Calculated effective electron mass and band gap of crystals that contain oxygen

For this entry we calculated the effective electron mass and band gap of 6 crystals that contain oxygen, using PW91 as implemented in FLEUR MaX-R8.1. Before these calculations, all structures had been relaxed with LDA. The mean atomic mass is not a calculated result. It follows directly from the formula. With PW91, calculated band gaps usually come out smaller than measured ones.

| crystal | structure | electron mass (mₑ) | mean atomic mass (u) | band gap (eV) |
|---|---|---|---|---|
| LiGaO2 | P4/mmm | 0.206 | 27 | 1.55 |
| TiPbO4 | Cmmm | 0.293 | 53 | 0.93 |
| AlAgO2 | R-3m | 0.318 | 42 | 1.11 |
| NaAlO2 | R-3m | 0.408 | 20 | 5.40 |
| ScAl2GaO6 | R3 | 0.488 | 26 | 4.78 |
| LiAlO2 | R-3m | 0.543 | 16 | 6.85 |

No crystal in the table has an effective electron mass above that of LiAlO2 (0.543 mₑ) or below that of LiGaO2 (0.206 mₑ). If you sort by effective electron mass, you will see the band gap climb along with it for most of the crystals, though not for every one. An exception to watch for is TiPbO4. Its effective electron mass of 0.293 mₑ is above the 0.206 mₑ of LiGaO2, and still its band gap (0.93 eV) is smaller than that of LiGaO2 (1.55 eV).